**Volume per atom and band gap across crystals that contain oxygen**

CP2K calculations at the rev-vdW-DF2 level gave the volume per atom and band gap of the 14 crystals that contain oxygen listed here.

```json
[
  {"crystal": "RbO (P6_3/mmc)", "volume per atom (Å³)": 20.934, "band gap (eV)": 2.10},
  {"crystal": "KO (P6_3/mmc)", "volume per atom (Å³)": 17.869, "band gap (eV)": 2.17},
  {"crystal": "HfO2 (Pca2_1)", "volume per atom (Å³)": 10.936, "band gap (eV)": 4.41},
  {"crystal": "IrO2 (rutile)", "volume per atom (Å³)": 10.696, "band gap (eV)": 0.00},
  {"crystal": "Ge3SnO8 (P2)", "volume per atom (Å³)": 10.291, "band gap (eV)": 1.04},
  {"crystal": "NbCl3O (P-42_1m)", "volume per atom (Å³)": 23.127, "band gap (eV)": 2.67},
  {"crystal": "RbNb2O5 (Cmmm)", "volume per atom (Å³)": 12.871, "band gap (eV)": 0.00},
  {"crystal": "KLaRu2O6 (Amm2)", "volume per atom (Å³)": 12.378, "band gap (eV)": 0.00},
  {"crystal": "Rb2O (antifluorite)", "volume per atom (Å³)": 26.088, "band gap (eV)": 1.38},
  {"crystal": "LaYO3 (P3m1)", "volume per atom (Å³)": 15.105, "band gap (eV)": 3.96},
  {"crystal": "CsOs2O6 (Fd-3m)", "volume per atom (Å³)": 14.622, "band gap (eV)": 0.00},
  {"crystal": "TiO2 (Fd-3m)", "volume per atom (Å³)": 24.627, "band gap (eV)": 3.25},
  {"crystal": "CO2 (P4_12_12)", "volume per atom (Å³)": 7.642, "band gap (eV)": 6.54},
  {"crystal": "SrTiO3 (Amm2)", "volume per atom (Å³)": 12.162, "band gap (eV)": 1.91}
]
```

The volume per atom does not follow the band gap in any clear way here. The largest volume per atom belongs to Rb2O, the smallest to CO2.